The table below lists the net spin moments per atom of 8 crystals that contain palladium, calculated with PBE in FLEUR. We did not compute the mean atomic mass. It was obtained from the chemical formula.

| crystal | structure | net moment per atom (μB) | mean atomic mass (u) |
|---|---|---|---|
| Fe14CoPd | Pm-3m | 2.329 | 59 |
| MnPd | NiAs type | 2.134 | 81 |
| Mn3Ni4Pd | Cmmm | 1.627 | 63 |
| Fe2Pd3 | I4/mmm | 1.446 | 86 |
| MnPd2Sb | Pm-3m | 1.083 | 97 |
| MnCoCu3Pd3 | P-4m2 | 0.844 | 78 |
| InCoAgPd | P3m1 | 0.372 | 97 |
| NiAg2Pd | Pmmm | 0.117 | 95 |

The largest net spin moment per atom in the table was found for Fe14CoPd, at 2.329 μB. The smallest net spin moment per atom was that of NiAg2Pd, at 0.117 μB. On the whole, the mean atomic mass tended to be lower where the net spin moment per atom was larger. Comparing Fe2Pd3 with MnCoCu3Pd3 gave an exception. Fe2Pd3 had a larger net spin moment per atom, 1.446 μB against 0.844 μB, and still a mean atomic mass that was higher, 86 u against 78 u.